## Table of electron affinity, band gap and ionisation energy for films with (11-20) faces

The table lists electron affinity, band gap and ionisation energy for 11 films with (11-20) faces. All values were calculated with LDA in Quantum ESPRESSO. The crystal structures used here were relaxed beforehand with PBE.

```
crystal         crystal structure                   film  electron affinity (eV)  band gap (eV)  ionisation energy (eV)
MgBeO2(11-20)                P3m1                  9.1 Å                     2.2            3.5                    5.72
Cs2IF(11-20)                 R-3m                  9.6 Å                     2.1            3.3                    5.37
Zn2SeS(11-20)                P3m1                  7.9 Å                     4.1            2.2                    6.25
Li4SeS(11-20)                R-3m                  4.2 Å                     2.3            3.1                    5.39
Ba2SO(11-20)                 P3m1                  6.9 Å                     2.1            2.0                    4.04
Rb2PdC2(11-20)              P-3m1                 10.9 Å                     1.5            1.1                    2.67
CdS(11-20)                      –  8 Å, S at the surface                     4.7            1.6                    6.34
GaAlN2(11-20)                P3m1                  9.5 Å                     3.9            2.2                    6.14
Cs2O(11-20)                  R-3m                 10.7 Å                     1.9            0.5                    2.43
Cd2AsCl(11-20)               P3m1                  9.0 Å                     4.7            0.7                    5.40
BaCO3(11-20)                  R3m                  8.1 Å                     1.5            3.8                    5.36
```

CdS(11-20) has the highest ionisation energy in the table, 6.34 eV. Cs2O(11-20) has the lowest ionisation energy, 2.43 eV. A larger electron affinity goes with a higher ionisation energy in most cases here. Cd2AsCl(11-20) and GaAlN2(11-20) go against this. The electron affinity of Cd2AsCl(11-20) is larger, 4.7 eV against 3.9 eV. Yet its ionisation energy is lower, 5.40 eV against 6.14 eV.